For 12 crystals that contain lead, the elastic constant C44, formation energy, mean nearest-neighbour distance and shear modulus were calculated with MACE-MPA-0 using MACE, and the table gives the results.

| crystal | C44 (GPa) | formation energy (eV/atom) | mean nearest-neighbour distance (Å) | shear modulus (GPa) |
|---|---|---|---|---|
| Ge7Sn2Pb3 (P3m1) | 10.7 | 0.1656 | 2.63 | 13 |
| SrMnPb2 (I4/mmm) | 12.3 | -0.0231 | 3.11 | 12 |
| CoPb2TeSe2 (P3m1) | 19.2 | -0.2498 | 2.78 | 15 |
| SnPb3O (Pm-3m) | 13.3 | -0.3661 | 2.75 | 17 |
| CdPb2Se3 (P-3m1) | 22.3 | -0.5390 | 3.00 | 18 |
| Au2PbO4 (I4_1/a) | 32.9 | -0.6409 | 2.12 | 33 |
| LiAlPb2O6 (P-31m) | 50.6 | -1.5047 | 2.04 | 61 |
| BaSrPb2O6 (P4/mmm) | 38.5 | -1.7998 | 2.33 | 52 |
| NbPbAsO6 (P312) | 30.1 | -1.9158 | 1.97 | 38 |
| PbTiO3 (cubic perovskite) | 94.1 | -2.4342 | 2.15 | 89 |
| Zr3Hf2Pb5O15 (R3m) | 43.4 | -2.6494 | 2.13 | 55 |
| BaHf2PbO6 (P4/mmm) | 79.9 | -3.1150 | 2.26 | 90 |

The shear modulus and the elastic constant C44 mostly rise together across the table. Ge7Sn2Pb3 and SrMnPb2 run against this tendency: Ge7Sn2Pb3 has the higher shear modulus (13 GPa against 12 GPa), yet its elastic constant C44 is lower, 10.7 GPa against 12.3 GPa.